Table of mean nearest-neighbour distance, minimum direct gap, surface energy and ionisation energy for films with (010) faces

Below are calculated mean nearest-neighbour distance, minimum direct gap, surface energy and ionisation energy for 15 films with (010) faces. Method: PBEsol, program: VASP.

```
crystal	crystal structure	film	mean nearest-neighbour distance (Å)	minimum direct gap (eV)	surface energy (J/m²)	ionisation energy (eV)
NaMoO3F(010)	P2_1/m	7.4 Å	1.90	3.18	0.31	8.078
ZrGeO4(010)	P2_1/c	7.0 Å	1.87	2.78	1.14	7.442
Si2N2O(010)	Cmc2_1	11.0 Å	1.65	3.25	2.19	6.617
LaTaO4(010)	Cmc2_1	22.0 Å	2.02	3.34	0.76	6.314
HfSnO4(010)	P2_1/m	5.2 Å	2.02	1.94	1.71	6.032
Al3GaP4(010)	Cm	5.8 Å	2.33	1.20	0.93	5.753
BaAg2SnS4(010)	I222	10.7 Å	2.49	1.17	0.27	5.330
GaIn3P4(010)	Cm	10.2 Å	2.44	1.40	0.61	5.313
AlGaAsP(010)	Pmc2_1	20.4 Å	2.38	1.17	0.62	5.161
RuAs2(010)	Pnnm	12.3 Å	2.40	0.35	1.58	5.059
GeSnS2(010)	Cm	7.8 Å	2.49	0.93	0.23	4.673
HgPb3Te3Se(010)	Amm2	18.2 Å	2.87	0.62	0.36	4.612
Sc2GaN3(010)	Immm	6.7 Å	2.16	1.01	1.12	4.098
BaSnS2(010)	P2_1/c	6.0 Å	2.67	1.96	0.23	3.946
CaMgSi(010)	Pnma	8.8 Å	2.76	0.36	1.07	3.338
```

The minimum direct gap runs from 0.35 eV for RuAs2(010) up to 3.34 eV for LaTaO4(010). As a rule, though with exceptions, the minimum direct gap is larger where the ionisation energy is higher. Compare BaAg2SnS4(010) and BaSnS2(010): BaAg2SnS4(010) has an ionisation energy of 5.330 eV and BaSnS2(010) one of 3.946 eV, so BaAg2SnS4(010) has the higher ionisation energy. Its minimum direct gap is smaller, though: 1.17 eV for BaAg2SnS4(010), 1.96 eV for BaSnS2(010). The same thing happens with RuAs2(010) and Sc2GaN3(010). With 5.059 eV, RuAs2(010) has the higher ionisation energy (against 4.098 eV for Sc2GaN3(010)), but its minimum direct gap is smaller: 0.35 eV against 1.01 eV.